What follows is a set of 9 films with (101) faces, with the surface energy and electron affinity of each worked out by calculation with PBEsol in VASP 6.6.1.

```
crystal	crystal structure	film	surface energy (J/m²)	electron affinity (eV)
SiO2(101)	rutile	6.8 Å	2.107	2.7
MgTaNbO6(101)	P-42_1m	8.4 Å	1.252	4.9
TiO2(101)	P4_2/mnm	5.0 Å	1.003	4.5
LaNbO4(101)	I4_1/a	4.9 Å	0.861	2.5
LiMgN(101)	P4_2/mmc	5.8 Å	0.772	2.2
Gd2SeO2(101)	I4/mmm	3.6 Å	0.724	2.4
Ba3In2O6(101)	I4/mmm	4.1 Å	0.713	3.3
InTe(101)	I4/mcm	8.1 Å	0.426	4.1
Bi2SO2(101)	I4/mmm	3.6 Å	0.383	3.4
```

In this table, the electron affinity does not rise or fall in any consistent way with the surface energy. The surface energy spans the range from 0.383 J/m² for Bi2SO2(101) to 2.107 J/m² for SiO2(101).